This table lists the maximum shift of a host atom and defect formation energy of 10 point defects in crystals that contain indium. We calculate all values with PET-MAD-S 1.6 in UPET 0.3.1.

```
crystal	crystal structure	defect	max. shift of a host atom (Å)	defect formation energy (eV)
LuMgGa3In3	P-4m2	Mg-on-Ga antisite (next to 2 Ga, 6 In, 2 Lu and 2 Mg), cell of 32 atoms	0.14	-0.3
In7As2P5	Imm2	P-on-As antisite, cell of 28 atoms	0.07	0.0
GaIn2As2N	P3m1	N-on-As antisite (next to 4 In), cell of 24 atoms	0.33	0.6
AlInCu2Se4	I-4	Al-on-Cu antisite (site 2 of 2), cell of 32 atoms	0.16	0.7
Al3GaIn2N6	Cm	Ga-on-Al antisite (site 3 of 3), cell of 36 atoms	0.06	1.9
YInN2	P4/mmm	Y interstitial, cell of 33 atoms	2.87	2.3
ScIn3	Cu3Au type	In-on-Sc antisite, cell of 32 atoms	0.01	2.8
Al3InPN3	Cm	N vacancy (site 2 of 3), cell of 23 atoms	1.18	3.0
Sc3In	P6_3/mmc	Sc interstitial, cell of 25 atoms	0.72	3.6
ScInN2	R-3m	In-on-Sc antisite, cell of 28 atoms	0.04	4.8
```

The defect formation energy varies without any clear dependence on the maximum shift of a host atom. At 2.87 Å, the maximum shift of a host atom of the Y interstitial in YInN2 is the largest in the table. The In-on-Sc antisite in ScIn3 sits at the other end with 0.01 Å.